## Density and lattice parameter a across crystals with the Heusler structure

Table entries give the density and lattice parameter a for 8 crystals with the Heusler structure. These values come from PBEsol calculations carried out in VASP. Unlike the other columns, the mean atomic mass comes from the formula alone.

| crystal | density (g/cm³) | a (Å) | mean atomic mass (u) |
|---|---|---|---|
| LiTa2Mo | 12.13 | 6.3373 | 116.20 |
| LiGa2Sn | 5.50 | 6.8394 | 66.27 |
| NaHg2Bi | 10.38 | 7.4008 | 158.29 |
| LiZnCu2 | 6.87 | 5.7766 | 49.85 |
| TiBeCo2 | 6.91 | 5.5175 | 43.69 |
| MgZnCd2 | 6.85 | 6.7310 | 78.63 |
| ZrRu2Sn | 10.45 | 6.3972 | 103.02 |
| LiNi2Ge | 7.44 | 5.6029 | 49.24 |

In general, the mean atomic mass rises with the lattice parameter a, though not in every case. The tendency does not hold for LiGa2Sn and LiTa2Mo: LiGa2Sn has the larger lattice parameter a, 6.8394 Å against 6.3373 Å, but a lower mean atomic mass, 66.27 u against 116.20 u. The lattice parameter a ranges from 5.5175 Å for TiBeCo2 to 7.4008 Å for NaHg2Bi.